### Density of states near the Fermi level, maximum atomic spin moment and degree of spin polarisation near the Fermi level of crystals that contain vanadium

VASP 6.6.1 calculations at the PBE level were carried out for 8 crystals that contain vanadium, and the resulting density of states near the Fermi level, maximum atomic spin moment and degree of spin polarisation near the Fermi level are tabulated below. Prior to these calculations, all structures were relaxed using PBE+D3(BJ).

| crystal | structure | DOS within 0.2 eV of the Fermi level (states/eV per atom) | max. spin moment of an atom (μB) | degree of spin polarisation (%) |
|---|---|---|---|---|
| VSn2S6 | P-3m1 | 0.30 | 1.2 | 86 |
| VBiSe4 | P-6m2 | 0.56 | 1.0 | 9 |
| VBiTe4 | P-6m2 | 0.58 | 0.9 | 27 |
| VBiS4 | P-6m2 | 0.69 | 0.8 | 19 |
| ZrVS4 | P-6m2 | 0.33 | 0.8 | 52 |
| VWSeS3 | P3m1 | 0.34 | 0.7 | 45 |
| VMoSeS3 | P3m1 | 0.34 | 0.7 | 46 |
| VSnSeS3 | P3m1 | 0.54 | 0.3 | 34 |

Among the crystals listed, VBiS4 has the highest density of states near the Fermi level, at 0.69 states/eV per atom, and VSn2S6 the lowest, at 0.30 states/eV per atom. The density of states near the Fermi level is mostly lower where the degree of spin polarisation near the Fermi level is higher. This tendency is not followed by VBiTe4 and VBiSe4. Although VBiTe4 has the higher degree of spin polarisation near the Fermi level (27 % against 9 %), its density of states near the Fermi level is higher (0.58 states/eV per atom against 0.56 states/eV per atom). The 3 crystals that contain bismuth have a mean density of states near the Fermi level of 0.61 states/eV per atom, the others one of 0.37 states/eV per atom. The series VBiS4 0.69 states/eV per atom, VBiSe4 0.56 states/eV per atom, VBiTe4 0.58 states/eV per atom differs only in one element, taken successively further down its group. No steady trend in the density of states near the Fermi level is seen.